Calculated here with SevenNet-0 in SevenNet: minimum optical phonon frequency, volume per atom and maximum zone-centre phonon frequency without LO shift of 15 crystals of three elements, one row per crystal.

```
crystal   structure  min. optical phonon at Γ (cm⁻¹)  volume per atom (Å³)  max. phonon at Γ, no LO shift (cm⁻¹)
GaInO3     P6_3/mmc                            78.07                11.980                                603.26
Nb2GaC     P6_3/mmc                            56.24                14.785                                600.51
Sc2ZnO4      spinel                           113.22                12.278                                594.82
CaZr4O8        R-3m                            37.31                15.599                                433.77
Al2CoIr      P4/mmm                           111.75                12.664                                382.43
LiIr6P4       P-6m2                           -31.86                14.358                                358.38
Mn2AlSb        P2_1                            78.75                14.997                                350.90
TaSi4Ge5      I-4m2                            27.54                22.326                                341.37
Ni8SiGe7         Pm                            52.52                13.448                                323.65
ZrVMn          Imma                            88.01                15.469                                255.66
NiCu2Ag          Cm                            83.81                13.123                                241.38
Ga2Ni2Sn     P4/mbm                            58.83                15.002                                230.65
Ag3Br2F       P-3m1                            17.46                21.390                                172.19
Gd2AuSn4      P-4m2                            36.20                26.906                                136.58
Sn6Te5Se       C2/m                           -30.26                32.035                                129.12
```

As a rule, though with exceptions, the volume per atom is smaller in crystals whose maximum zone-centre phonon frequency without LO shift is higher. An exception is CaZr4O8 against NiCu2Ag. Its maximum zone-centre phonon frequency without LO shift is higher (433.77 cm⁻¹ against 241.38 cm⁻¹), yet its volume per atom is larger (15.599 Å³ against 13.123 Å³). The highest maximum zone-centre phonon frequency without LO shift in the table belongs to GaInO3 (603.26 cm⁻¹), the lowest maximum zone-centre phonon frequency without LO shift to Sn6Te5Se (129.12 cm⁻¹). Averaged over the 3 crystals that contain oxygen, the maximum zone-centre phonon frequency without LO shift is 543.95 cm⁻¹. The remaining crystals average 293.57 cm⁻¹. Where the table lists a negative phonon frequency, read it as imaginary. Such a mode means that this form of the structure is not stable.